## Density of states near the Fermi level, work function, net spin moment per atom and surface energy of films with (11-20) faces that contain cobalt

The density of states near the Fermi level, work function, net spin moment per atom and surface energy below are computed values. We got them with PBEsol in Quantum ESPRESSO, for 9 films with (11-20) faces that contain cobalt.

```
crystal        crystal structure   film  DOS within 0.2 eV of the Fermi level (states/eV per atom)  work function (eV)  net moment per atom (μB)  surface energy (J/m²)
CoNi(11-20)                 R-3m  3.7 Å                                                        1.5                4.62                     1.296                    2.8
CoRh(11-20)                 R-3m  7.8 Å                                                        1.4                4.49                     1.199                    2.6
CoNiPt(11-20)               P3m1  6.5 Å                                                        1.2                4.85                     1.036                    2.4
CoNiCu(11-20)               P3m1  3.7 Å                                                        1.3                4.51                     0.861                    2.5
AlCoRh(11-20)               P3m1  5.4 Å                                                        1.2                4.54                     0.640                    2.2
AlCo(11-20)                 R-3m  5.4 Å                                                        1.0                4.22                     0.391                    2.1
Co3Si2(11-20)              P-6m2  5.6 Å                                                        1.1                5.08                     0.373                    2.2
Al2Co(11-20)           CdI2 type  5.5 Å                                                        0.9                4.29                     0.285                    1.8
Al3Co(11-20)                R-3m  8.4 Å                                                        0.7                4.14                     0.184                    1.6
```

The net spin moment per atom runs from 0.184 μB for Al3Co(11-20) up to 1.296 μB for CoNi(11-20). Put the net spin moment per atom next to the density of states near the Fermi level. Mostly, when one goes up, so does the other. The trend isn't perfect. Compare CoNiPt(11-20) with CoNiCu(11-20). Net spin moment per atom: 1.036 μB and 0.861 μB. Density of states near the Fermi level: 1.2 states/eV per atom and 1.3 states/eV per atom. So CoNiPt(11-20) has the larger net spin moment per atom, but its density of states near the Fermi level is lower. Split the table. The 4 crystals that contain aluminium have a mean net spin moment per atom of 0.375 μB. The others have 0.953 μB.